We calculated the work function and density of states near the Fermi level of 12 films with (11-20) faces with WC in GPAW and give the results in the table. Before these calculations, the structures had been relaxed with r2SCAN.

```
crystal         crystal structure    film  work function (eV)  DOS within 0.2 eV of the Fermi level (states/eV per atom)
PtRu(11-20)               WC type   5.5 Å                5.05                                                       1.69
NiTeSe(11-20)                P3m1   7.5 Å                4.76                                                       0.59
In2TeSe(11-20)               R-3m   6.4 Å                4.55                                                       0.47
TiTaC(11-20)                 P3m1   7.6 Å                3.44                                                       0.77
GePb2C(11-20)                 R3m   6.1 Å                3.20                                                       0.33
AgAu(11-20)               WC type   8.6 Å                4.63                                                       0.34
Al3NiPt(11-20)               P3m1   8.2 Å                4.79                                                       0.37
TaN(11-20)                WC type  13.2 Å                4.49                                                       0.37
Si3C(11-20)                  P3m1  10.1 Å                4.60                                                       0.14
SrAlSi(11-20)               P-6m2  10.6 Å                3.62                                                       0.43
GePb3C2(11-20)               P3m1   7.8 Å                4.11                                                       0.38
CaSi2(11-20)                 R-3m   7.6 Å                3.54                                                       0.60
```

- No crystal here has a work function above that of PtRu(11-20), which is 5.05 eV, and none has one below that of GePb2C(11-20), which is 3.20 eV.
- The work functions do not follow the densities of states near the Fermi level in any clear way in these data.
- Split by whether they contain carbon, the crystals give mean work functions of 3.84 eV (the 4 that do) and 4.43 eV (the rest).